Set: 10 crystals that contain indium. Quantities: Young's modulus, density and elastic constant C44. Source: PET-MAD-S 1.6 calculations in UPET.

| crystal | Young's modulus (GPa) | density (g/cm³) | C44 (GPa) |
|---|---|---|---|
| KInSn (half-Heusler) | 35.2 | 4.5 | 11 |
| InCuSe2 (R3m) | 52.6 | 5.7 | 13 |
| Ca4InBi (P4mm) | 42.1 | 4.0 | 21 |
| AlIn2SbAs2 (P3m1) | 65.8 | 5.1 | 23 |
| GaInS2 (P4/mmm) | 75.1 | 5.1 | 24 |
| GaInBiAs (P-4m2) | 62.1 | 6.5 | 34 |
| InBAsP (P-4m2) | 122.2 | 5.1 | 57 |
| InPd2Sb (P-6m2) | 50.5 | 9.2 | 59 |
| Y3Sc2InN6 (P3m1) | 277.9 | 5.8 | 105 |
| ScAl2InN4 (R3m) | 358.4 | 5.6 | 134 |

Of all entries, ScAl2InN4 shows the highest Young's modulus, 358.4 GPa. At the other end is KInSn, with 35.2 GPa. A higher Young's modulus usually goes with a higher elastic constant C44 in this table. AlIn2SbAs2 goes against this. Its Young's modulus is higher than that of InPd2Sb (65.8 GPa against 50.5 GPa). Yet its elastic constant C44 is lower (23 GPa against 59 GPa).

Calculations like these do not tell whether a crystal can actually be made. Several of the crystals here exist only on paper.